Here we have 12 point defects in crystals that contain tin, and for each one the table lists the density of states near the Fermi level and change in volume per atom, all calculated with r2SCAN in the unnamed code.

| crystal | crystal structure | defect | DOS within 0.4 eV of the Fermi level (states/eV per atom) | change in volume (%) |
|---|---|---|---|---|
| Ni2AgSn | R-3m | 25% Cu, +1.6% biaxial strain in the (111) plane | 0.58 | -1.06 |
| HfSn2 | P6_222 | 16.7% Ti | 0.41 | -1.00 |
| AuPdSn8 | C222 | Bi-doped, cell of 30 atoms | 0.39 | 0.66 |
| Zr2SnC | P6_3/mmc | Cl-doped, cell of 32 atoms | 0.35 | 1.60 |
| CuSn | NiAs type | Al-doped, cell of 32 atoms | 0.28 | -1.29 |
| CuAg11Sn4 | Fmm2 | As-doped, cell of 32 atoms | 0.26 | -0.74 |
| Cu3Ag3Sn2 | Pmm2 | 16.7% Cd, −0.75% biaxial strain in the (100) plane | 0.25 | 1.30 |
| Ge2SnPb | Pmm2 | 12.5% In | 0.19 | -0.40 |
| Si6SnC | P-42m | B-doped, cell of 32 atoms | 0.18 | -2.71 |
| Si5Ge3Sn6 | Cm | 8.33% Sb | 0.14 | 0.41 |
| Sn4Te2SeS5 | Cm | 16.7% I | 0.12 | 0.33 |
| GeSn6C5 | P3m1 | Ga-doped, cell of 36 atoms | 0.07 | -1.64 |

If we look down the change in volume per atom column, Cl-doped Zr2SnC has the largest change in volume per atom, 1.60 %, while B-doped Si6SnC has the smallest change in volume per atom, -2.71 %. There is no obvious connection in this table between the change in volume per atom of a crystal and its density of states near the Fermi level.